### Table of density of states near the Fermi level, maximum shift of a host atom and outward shift of the neighbours for point defects in crystals that contain nitrogen

For 14 point defects in crystals that contain nitrogen, the density of states near the Fermi level, maximum shift of a host atom and outward shift of the neighbours were calculated with PBE using the unnamed code, and the results are collected in the following table.

\begin{tabular}{lrrrrr}
\hline
crystal & crystal structure & defect & DOS within 0.4 eV of the Fermi level (states/eV per atom) & max. shift of a host atom (Å) & mean outward shift of neighbours (Å) \\
\hline
Zr3Hf2N5 & R-3m & N vacancy (next to 6 Hf), cell of 29 atoms & 0.3 & 0.053 & 0.045 \\
HfN & rock salt & Hf vacancy, cell of 31 atoms & 0.3 & 0.054 & 0.054 \\
Ti3CN2 & P-3m1 & Ti vacancy (next to 6 N), cell of 23 atoms & 0.3 & 0.080 & 0.080 \\
Zr7HfN8 & C2/m & Zr vacancy (site 4 of 4), cell of 31 atoms & 0.3 & 0.125 & 0.092 \\
WMoN2 & P6\_3/mmc & W vacancy, +0.75\% biaxial strain in the (0001) plane, cell of 31 atoms & 0.4 & 0.113 & 0.001 \\
W6MoN7 & Cm & N vacancy (site 4 of 7), cell of 41 atoms & 0.5 & 0.101 & -0.034 \\
Zr2Hf2NbN5 & R3m & N vacancy (next to 3 Hf and 3 Nb), cell of 39 atoms & 0.3 & 0.039 & 0.003 \\
Hf3Ti2N5 & R-3m & Hf vacancy (site 2 of 2), cell of 39 atoms & 0.3 & 0.110 & 0.078 \\
VW2N3 & Amm2 & N vacancy (next to 4 V and 2 W), cell of 29 atoms & 0.5 & 0.052 & 0.024 \\
TaWN2 & Pmm2 & Ta vacancy (site 2 of 2), cell of 23 atoms & 0.3 & 0.124 & 0.102 \\
Zr3TiN4 & P4/mmm & Zr vacancy (site 2 of 2), +0.75\% biaxial strain in the (001) plane, cell of 31 atoms & 0.3 & 0.199 & 0.050 \\
NbN & WC type & Nb vacancy, cell of 53 atoms & 0.2 & 0.117 & 0.114 \\
HfTaCr4N6 & P3m1 & Hf-on-Ta antisite, cell of 48 atoms & 0.5 & 0.029 & 0.027 \\
WN & WC type & N vacancy, cell of 35 atoms & 0.5 & 0.068 & -0.031 \\
\hline
\end{tabular}

As a rule, though not without exceptions, the crystals whose density of states near the Fermi level is higher are those whose outward shift of the neighbours is smaller. The comparison of the Hf-on-Ta antisite in HfTaCr4N6 with the W vacancy in WMoN2 runs against this pattern. Although the Hf-on-Ta antisite in HfTaCr4N6 has a higher density of states near the Fermi level (0.5 states/eV per atom versus 0.4 states/eV per atom), its outward shift of the neighbours of 0.027 Å is larger than that of the W vacancy in WMoN2 (0.001 Å).